Degree of spin polarisation near the Fermi level and formation energy across a set of crystals that contain cobalt

For 9 crystals that contain cobalt I calculated the degree of spin polarisation near the Fermi level and formation energy with rVV10, using the unnamed code. The results are in the table.

```json
[
  {"crystal": "CoPS3", "structure": "C2/m", "degree of spin polarisation (%)": 94.3, "formation energy (eV/atom)": -0.3357},
  {"crystal": "Co2CCl2", "structure": "P-3m1", "degree of spin polarisation (%)": 31.9, "formation energy (eV/atom)": -0.1342},
  {"crystal": "CoHgPb2O4", "structure": "P4/mmm", "degree of spin polarisation (%)": 50.1, "formation energy (eV/atom)": -0.9142},
  {"crystal": "Al2Co", "structure": "CdI2 type", "degree of spin polarisation (%)": 6.7, "formation energy (eV/atom)": -0.2201},
  {"crystal": "Ga2CoS4", "structure": "P-3m1", "degree of spin polarisation (%)": 99.9, "formation energy (eV/atom)": -0.6674},
  {"crystal": "CoPd5I2", "structure": "I4/mmm", "degree of spin polarisation (%)": 38.7, "formation energy (eV/atom)": -0.1186},
  {"crystal": "CsLiCoF4", "structure": "P4/mmm", "degree of spin polarisation (%)": 100.0, "formation energy (eV/atom)": -2.3713},
  {"crystal": "CoCuSe2", "structure": "P-4m2", "degree of spin polarisation (%)": 31.5, "formation energy (eV/atom)": -0.0534},
  {"crystal": "Al2CoAg", "structure": "P4/mmm", "degree of spin polarisation (%)": 13.2, "formation energy (eV/atom)": -0.3120}
]
```

The formation energy ranged from -2.3713 eV/atom for CsLiCoF4 up to -0.0534 eV/atom for CoCuSe2. There was a general tendency for a higher degree of spin polarisation near the Fermi level to go with a lower formation energy.

CoPd5I2 and Al2CoAg did not fit this. The degree of spin polarisation near the Fermi level of CoPd5I2 was higher (38.7 % against 13.2 %), but its formation energy was higher, -0.1186 eV/atom against -0.3120 eV/atom. Similar degree of spin polarisation near the Fermi level did not mean similar formation energy here: Ga2CoS4 and CsLiCoF4 had 99.9 % and 100.0 %, but -0.6674 eV/atom and -2.3713 eV/atom.